**Results for crystals of space group P-4m2: density, volume per atom and band gap**

The density, volume per atom and band gap reported here for 11 crystals of space group P-4m2 are calculated values. They were obtained with VASP, using SCAN. Mean atomic masses were obtained from the chemical formulas rather than from the calculations.

| crystal | density (g/cm³) | volume per atom (Å³) | band gap (eV) | mean atomic mass (u) |
|---|---|---|---|---|
| ScAlN2 | 3.36 | 12.3 | 2.5 | 25.0 |
| ScGaN2 | 4.58 | 12.9 | 2.2 | 35.7 |
| Be2TeSe | 4.73 | 19.7 | 2.2 | 56.1 |
| Zn2SeS | 4.80 | 20.9 | 2.1 | 60.4 |
| ScInN2 | 5.18 | 15.0 | 1.6 | 46.9 |
| MgCdO2 | 5.06 | 13.8 | 1.5 | 42.2 |
| Zn2TeS | 5.12 | 23.6 | 1.3 | 72.6 |
| ScBN2 | 3.59 | 9.7 | 1.0 | 20.9 |
| Si7Ge | 2.76 | 20.3 | 0.8 | 33.7 |
| Si3Ge | 3.16 | 20.6 | 0.6 | 39.2 |
| Ga2PN | 4.95 | 15.5 | 0.0 | 46.1 |

In general, a larger volume per atom is accompanied by a higher mean atomic mass. Counter to this tendency, the mean atomic mass of Si7Ge (33.7 u) is lower than that of ScInN2 (46.9 u), even though the volume per atom of Si7Ge is larger (20.3 Å³ vs 15.0 Å³). Si3Ge and Be2TeSe constitute a further exception. The volume per atom of Si3Ge (20.6 Å³) is larger than that of Be2TeSe (19.7 Å³), but its mean atomic mass (39.2 u) is lower than that of Be2TeSe (56.1 u). The largest volume per atom in the table is found for Zn2TeS, at 23.6 Å³, and the smallest for ScBN2, at 9.7 Å³.